Below you'll find 7 crystals that contain scandium with their mean nearest-neighbour distance and formation energy. These are calculated values. The method was MACE-MPA-0, run in MACE.

```
crystal     structure  mean nearest-neighbour distance (Å)  formation energy (eV/atom)
Sc2GeTe2S2      I-4m2                                2.714                     −0.9414
ScInCdC2        P-4m2                                2.420                      0.7715
RbMgScN2        P-4m2                                2.343                     −0.7953
YScIn2N4           Cm                                2.308                     −0.7722
ScCo6AsP3       P-6m2                                2.284                     −0.6848
ScAlGaInN4       P2/m                                2.147                     −0.6783
Sc3GaO6           R-3                                2.031                     −3.2289
```

ScInCdC2 comes out with the highest formation energy, 0.7715 eV/atom. At the other end is Sc3GaO6, with −3.2289 eV/atom. Knowing the mean nearest-neighbour distance of a crystal here tells you little about its formation energy.